# Results for crystals of space group I4_1/amd: lattice parameter c, formation energy and density

This table covers 7 crystals of space group I4_1/amd. For each it gives lattice parameter c, formation energy and density, as calculated with SCAN+rVV10 using VASP.

```
crystal  c (Å)  formation energy (eV/atom)  density (g/cm³)
ScVO4     6.12                      -3.246             3.79
YVO4      6.28                      -3.403             4.27
LaVO4     6.54                      -3.392             4.68
BiVO4     6.45                      -2.131             6.30
CaHfN2    9.45                      -1.796             8.06
MgHfN2    9.07                      -1.800             8.77
HfZnN2    9.48                      -1.196            10.17
```

Most pairs of crystals follow one pattern. The one with the higher formation energy also has the higher density. An exception is ScVO4. It has a higher formation energy than YVO4 (-3.246 eV/atom and -3.403 eV/atom), yet a lower density (3.79 g/cm³ and 4.27 g/cm³). At -1.196 eV/atom, the formation energy of HfZnN2 is the highest here. The formation energy of YVO4, -3.403 eV/atom, is the lowest. The mean formation energy is -3.043 eV/atom for the 4 crystals that contain vanadium and -1.597 eV/atom for the rest.